### Density and volume per atom across a set of elemental crystals

The table lists the density and volume per atom of 15 elemental crystals, all calculated with r2SCAN in the unnamed plane-wave code.

| crystal | density (g/cm³) | volume per atom (Å³) |
|---|---|---|
| C (Fmmm) | 2.1 | 9.3 |
| Mn (R-3m) | 8.2 | 11.1 |
| Pd (R-3m) | 11.9 | 14.9 |
| Si (Ia-3) | 2.5 | 18.4 |
| Ge (P4_32_12) | 5.8 | 20.9 |
| Mg (fcc) | 1.8 | 22.7 |
| Ge (diamond) | 5.3 | 22.8 |
| Cd (I4_1/amd) | 7.7 | 24.4 |
| Nb (diamond) | 6.2 | 25.0 |
| Hg (R-3m) | 12.7 | 26.3 |
| In (hcp) | 7.2 | 26.4 |
| Sn (Pm-3m) | 6.9 | 28.5 |
| Te (P6_3/mmc) | 5.8 | 36.6 |
| I (I4/mmm) | 5.1 | 41.0 |
| Cs (P6_3/mmc) | 1.8 | 124.2 |

Hg and In have nearly the same volume per atom (26.3 Å³ and 26.4 Å³) but clearly different densities: 12.7 g/cm³ and 7.2 g/cm³. The volume per atom gives no clear indication of the density here. The density follows from two quantities: the mean atomic mass in u and the volume per atom in Å³. Their ratio, times 1.6605, is the density in g/cm³.